For this numerical experiment the effective electron mass and minimum direct gap of 8 crystals of four elements were calculated with rSCAN, using VASP 6.6.1, and the results are collected in the following table. As a preliminary step, the crystal structures had been relaxed with r2SCAN, and these structures were then used unchanged. Unlike the other columns, the mean atomic mass was not calculated but derived from the formula of each crystal.

| crystal | structure | electron mass (mₑ) | minimum direct gap (eV) | mean atomic mass (u) |
|---|---|---|---|---|
| LaLuAl2O6 | R32 | 1.48 | 5.424 | 46.38 |
| Sr2ZrSnO6 | I4/m | 0.52 | 4.729 | 48.12 |
| SrCaZr2O6 | P4/mmm | 0.52 | 4.194 | 40.61 |
| Sr2MgGe2O7 | P-42_1m | 0.42 | 4.422 | 38.07 |
| SiGeN2O | P2_1 | 0.42 | 4.423 | 28.95 |
| YScGaN3 | Imm2 | 0.39 | 2.024 | 40.93 |
| SrCaSn2O6 | P4/mmm | 0.24 | 3.334 | 46.11 |
| CaCdHg6S8 | P-42m | 0.08 | 0.536 | 100.78 |

As a rule, though not without exceptions, the crystals with a larger minimum direct gap are also those with a larger effective electron mass. An exception to the trend appears when SiGeN2O is compared with SrCaZr2O6. The minimum direct gap of SiGeN2O, 4.423 eV, is larger than that of SrCaZr2O6, 4.194 eV, and still its effective electron mass is smaller, 0.42 mₑ against 0.52 mₑ.

The effective electron mass of LaLuAl2O6, 1.48 mₑ, is the largest in the set, whereas that of CaCdHg6S8, 0.08 mₑ, is the smallest. If only the 3 crystals that contain calcium are considered, the average effective electron mass is 0.28 mₑ, whereas the other crystals give an average of 0.65 mₑ.